The Young's modulus, elastic constant C11 and elastic constant C13 of crystals of space group I-4 as calculated

Listed here are the Young's modulus, elastic constant C11 and elastic constant C13 of 11 crystals of space group I-4, each value calculated with Stillinger-Weber in LAMMPS.

```
crystal     Young's modulus (GPa)  C11 (GPa)  C13 (GPa)
Zn5Te4Se                    65.17         92         48
Hg5Te4Se                    40.69         62         36
CdHg4Te4Se                  43.18         63         36
Cd4HgTe5                    49.00         65         33
Zn2CdHgTe4                  49.34         67         39
Zn4TeSe2S                   87.11        111         58
Cd4HgS5                     94.14        108         42
Cd4HgSe5                    72.36         87         38
Cd5Te4Se                    55.94         70         33
Zn4HgTe5                    50.48         73         40
ZnHg4Te4Se                  43.11         65         37
```

Where the Young's modulus is higher, the elastic constant C11 tends to be higher too. I note CdHg4Te4Se and ZnHg4Te4Se as one departure from the rule. The Young's modulus of CdHg4Te4Se (43.18 GPa) is higher than that of ZnHg4Te4Se (43.11 GPa), and still its elastic constant C11, 63 GPa, is lower than 65 GPa. For the crystals that contain mercury, 8 in all, the elastic constant C11 averages 74 GPa, while the others average 91 GPa. Of the crystals listed, Zn4TeSe2S has the highest elastic constant C11 (111 GPa) and Hg5Te4Se the lowest elastic constant C11 (62 GPa). One element changes down its group in Cd4HgS5 108 GPa, Cd4HgSe5 87 GPa, Cd4HgTe5 65 GPa, and each time the elastic constant C11 goes down.